Calculated density of states near the Fermi level, mean nearest-neighbour distance, surface energy and work function of films that contain silicon

Here we look at 13 films that contain silicon. For each of them the table gives the density of states near the Fermi level, mean nearest-neighbour distance, surface energy and work function, calculated with PBE in VASP 6.6.1.

```
crystal           crystal structure    film  DOS within 0.2 eV of the Fermi level (states/eV per atom)  mean nearest-neighbour distance (Å)  surface energy (J/m²)  work function (eV)
NiIrSi2(100)                 Pmn2_1  12.2 Å                                                       0.33                                2.332                    2.0                 4.8
Ni3Pd2PtSi3(010)               Amm2  10.6 Å                                                       0.35                                2.355                    1.7                 4.7
Si2C(010)                      C2/m   4.8 Å                                                       0.38                                1.741                    1.4                 4.6
W3Si5Ge(010)                   Fmm2  20.7 Å                                                       0.39                                2.574                    2.3                 4.3
CoRuSi2(110)                 P4/mmm   8.2 Å                                                       0.41                                2.379                    1.1                 4.7
CoCuSi2(010)                 Pmn2_1  10.4 Å                                                       0.42                                2.311                    1.7                 4.7
ZrNiSi2(100)                 Pmn2_1   9.7 Å                                                       0.43                                2.441                    1.3                 4.1
TiPdSi2(100)                 Pmn2_1   7.8 Å                                                       0.56                                2.499                    1.1                 4.5
HfTiSi2(010)                 Pmc2_1  10.3 Å                                                       0.71                                2.516                    2.4                 3.9
TiSi(001)                      Pnma  12.5 Å                                                       0.80                                2.470                    2.4                 4.1
VW3Si8(010)                    Immm   3.9 Å                                                       1.09                                2.500                    2.3                 4.5
TiCoSi(001)                    Pnma   6.9 Å                                                       1.17                                2.360                    2.7                 3.8
TiNiSi(100)                  P4/nmm   3.6 Å                                                       1.23                                2.379                    2.3                 4.2
```

The work function and the density of states near the Fermi level tend to move in opposite directions: where the work function is larger, the density of states near the Fermi level is mostly lower. We should not read too much into this tendency. For VW3Si8(010) the work function is 4.5 eV and for ZrNiSi2(100) it is 4.1 eV, so VW3Si8(010) has the larger work function. Its density of states near the Fermi level, however, is higher, at 1.09 states/eV per atom against 0.43 states/eV per atom. Among the crystals in the table, TiNiSi(100) has the highest density of states near the Fermi level (1.23 states/eV per atom), and NiIrSi2(100) has the lowest density of states near the Fermi level (0.33 states/eV per atom).